# Calculated band gap, lattice parameter c and volume per atom of crystals of space group R3c that contain oxygen

Listed below are the band gap, lattice parameter c and volume per atom of 6 crystals of space group R3c that contain oxygen, each computed at the LDA level with GPAW. Band gaps calculated with LDA are usually smaller than measured ones.

```
crystal,band gap (eV),c (Å),volume per atom (Å³)
ZnSnO3,1.54,13.823,10.83
GaInO3,1.87,13.698,10.81
LiNbO3,3.73,13.670,10.15
LiTaO3,3.84,13.651,10.22
ScGaO3,4.01,13.638,10.39
LuAlO3,5.28,12.616,9.77
```

When ranked by band gap and by lattice parameter c, the crystals appeared in opposite order throughout.